# Calculated mean nearest-neighbour distance, Poisson's ratio and elastic constant C33: crystals that contain cobalt

Here you find 14 crystals that contain cobalt. For each of them, the mean nearest-neighbour distance, Poisson's ratio and elastic constant C33 were calculated with MACE-MPA-0 in MACE 0.3.16, and the table shows the results.

```
crystal              mean nearest-neighbour distance (Å)  Poisson's ratio  C33 (GPa)
Co5Ni2Si2Ge2 (P3m1)                                 2.33           0.3515     280.96
FeCo2Ni3 (P4mm)                                     2.48           0.2969     275.91
CoNiRuSi6 (I4mm)                                    2.35           0.3963     214.06
CoAg (WC type)                                      2.72           0.3430     197.44
FeCo2Ni (P3m1)                                      2.49           0.3310     349.44
TiCo6Mo (P-6m2)                                     2.49           0.3012     348.42
Mn6CoMo (P-6m2)                                     2.43           0.3574     291.63
Ti2TaNbCo8 (R3m)                                    2.49           0.3456     323.93
CoCu (P4/nmm)                                       2.47           0.2993     183.41
Mn2CoNiSb2 (R3m)                                    2.54           0.2620     197.13
Co2PtRuSi8 (P4/mmm)                                 2.35           0.4020     199.23
Co2Ni2IrSi10 (R3m)                                  2.33           0.3650     283.13
FeCo2Ni4Pt (P-4m2)                                  2.51           0.2906     296.57
CoNi2IrSi8 (R-3m)                                   2.34           0.3758     276.91
```

The highest Poisson's ratio in the table belongs to Co2PtRuSi8 and the lowest Poisson's ratio to Mn2CoNiSb2. On the whole, the mean nearest-neighbour distance falls as the Poisson's ratio rises: where the Poisson's ratio is higher, the mean nearest-neighbour distance is mostly smaller. CoAg and FeCo2Ni3 go against this tendency. The Poisson's ratio is 0.3430 for CoAg and 0.2969 for FeCo2Ni3, so it is higher for CoAg, but the mean nearest-neighbour distance of CoAg is larger: 2.72 Å compared with 2.48 Å. Comparing CoNiRuSi6 with Co5Ni2Si2Ge2 gives another case of this kind. Of the two, CoNiRuSi6 has the higher Poisson's ratio (0.3963, compared with 0.3515), yet its mean nearest-neighbour distance (2.35 Å) is larger than that of Co5Ni2Si2Ge2 (2.33 Å). Among the crystals in the table, 5 contain silicon. Their mean Poisson's ratio is 0.3781, compared with 0.3141 for all others.